## Data brief: band gaps of crystals that contain indium

This brief covers 11 crystals that contain indium. Their band gaps were calculated with PBE0@PBE, run in GPAW 26.7.0. Structures come from an earlier relaxation with PBEsol. Unlike the other columns, the mean atomic mass comes from the formula alone.

```
crystal,mean atomic mass (u),band gap (eV)
Y3Ga3In2N8 (Cm),51.10,2.7
In2Te5 (I4/m),123.95,2.0
Ga2InP3 (I-4m2),57.86,2.6
Al5InN6 (C2/m),27.81,5.4
Zn2In2O5 (P6_3/mmc),48.93,3.2
RbCaInP2 (P-4m2),60.46,2.2
Y2InN3 (I4/mmm),55.78,2.6
In2O3 (C2/c),55.53,3.3
Ga3InP4 (P3m1),55.99,2.4
Hf2InTlO6 (Amm2),77.22,4.5
Al3Ga2InSb6 (Cm),88.81,1.9
```

The band gap and the mean atomic mass broadly run in opposite directions: crystals with a larger band gap generally have a lower mean atomic mass. Hf2InTlO6 and Y2InN3 run against this: Hf2InTlO6 has the larger band gap (4.5 eV against 2.6 eV), yet its mean atomic mass is higher, 77.22 u against 55.78 u. The largest band gap belongs to Al5InN6 and the smallest band gap to Al3Ga2InSb6. Of the entries, 3 contain oxygen. Their mean band gap is 3.7 eV, compared with 2.7 eV for the others.